### Reading a table of crystals of two elements: volume per atom and density

Consider the following 12 crystals of two elements. Their volume per atom and density were calculated using VASP at the PBE+D3(BJ) level, and the results are given in the table. The mean atomic mass listed here is fixed by the formula and is not part of the computed data.

<table>
<tr><th>crystal</th><th>structure</th><th>mean atomic mass (u)</th><th>volume per atom (Å³)</th><th>density (g/cm³)</th></tr>
<tr><td>LiC</td><td>Immm</td><td>9.48</td><td>11.02</td><td>1.4</td></tr>
<tr><td>ScF3</td><td>ReO3 type</td><td>25.49</td><td>16.66</td><td>2.5</td></tr>
<tr><td>Rb2Te</td><td>antifluorite</td><td>99.51</td><td>50.58</td><td>3.3</td></tr>
<tr><td>GeS</td><td>Pnma</td><td>52.34</td><td>21.35</td><td>4.1</td></tr>
<tr><td>CuCl</td><td>wurtzite</td><td>49.50</td><td>19.05</td><td>4.3</td></tr>
<tr><td>ZrN</td><td>rock salt</td><td>52.62</td><td>11.85</td><td>7.4</td></tr>
<tr><td>LiPb</td><td>CsCl type</td><td>107.07</td><td>21.32</td><td>8.3</td></tr>
<tr><td>HfO2</td><td>CdI2 type</td><td>70.16</td><td>13.93</td><td>8.4</td></tr>
<tr><td>HgF2</td><td>fluorite</td><td>79.53</td><td>14.75</td><td>9.0</td></tr>
<tr><td>Ti3Pt</td><td>Pm-3n</td><td>84.67</td><td>15.33</td><td>9.2</td></tr>
<tr><td>PtSe2</td><td>R3m</td><td>117.67</td><td>19.92</td><td>9.8</td></tr>
<tr><td>WSi2</td><td>P6_222</td><td>80.00</td><td>13.21</td><td>10.1</td></tr>
</table>

As a general tendency, where the density is higher, the mean atomic mass is higher too. This does not hold for every pair. Although the density of HfO2 (8.4 g/cm³) is higher than that of Rb2Te (3.3 g/cm³), the mean atomic mass of HfO2 is lower: 70.16 u against 99.51 u. Although the atoms of Rb2Te are heavier, it is the less dense of the two because they take up more room: 50.58 Å³ per atom against 13.93 Å³ for HfO2. Since density is the mean atomic mass divided by the volume per atom, this accounts for the difference entirely. Likewise, WSi2 has a higher density than LiPb (10.1 g/cm³ and 8.3 g/cm³ respectively), while its mean atomic mass is lower (80.00 u and 107.07 u). Density is the mean atomic mass divided by the volume per atom. The volume per atom is 21.32 Å³ for LiPb and 13.21 Å³ for WSi2, and this more than offsets the heavier atoms of LiPb, which is why it is the less dense. The highest density in the table belongs to WSi2, at 10.1 g/cm³, and the lowest to LiC, at 1.4 g/cm³.